### Electron affinity, energy above the bulk, ionisation energy and mean nearest-neighbour distance for sheets that contain tin: calculated values

The table below gives the electron affinity, energy above the bulk, ionisation energy and mean nearest-neighbour distance of 8 sheets that contain tin, as calculated with rev-vdW-DF2 in Quantum ESPRESSO.

| crystal | form | electron affinity (eV) | energy above the bulk (J/m²) | ionisation energy (eV) | mean nearest-neighbour distance (Å) |
|---|---|---|---|---|---|
| ZrSn2S6 | 2 layers | 6.0 | 0.303 | 6.75 | 2.579 |
| Sn2AsBr | 2 layers | 4.9 | 0.290 | 5.26 | 2.780 |
| SnSb2Te4 | single layer | 4.4 | 0.347 | 5.06 | 3.073 |
| SnTe | single layer | 4.1 | 0.279 | 4.79 | 2.951 |
| GeSnS3 | single layer | 4.0 | 0.354 | 5.82 | 2.314 |
| SnSe | 4 layers | 3.9 | 0.446 | 4.56 | 2.764 |
| BaSn2PbF8 | single layer | 1.9 | 0.328 | 6.25 | 2.233 |
| BaSnF4 | single layer | 1.8 | 0.229 | 5.78 | 2.342 |

A tendency can be seen for the mean nearest-neighbour distance to be smaller where the ionisation energy is higher. Against this tendency, ZrSn2S6 has a higher ionisation energy than GeSnS3 (6.75 eV against 5.82 eV) and still a larger mean nearest-neighbour distance (2.579 Å against 2.314 Å).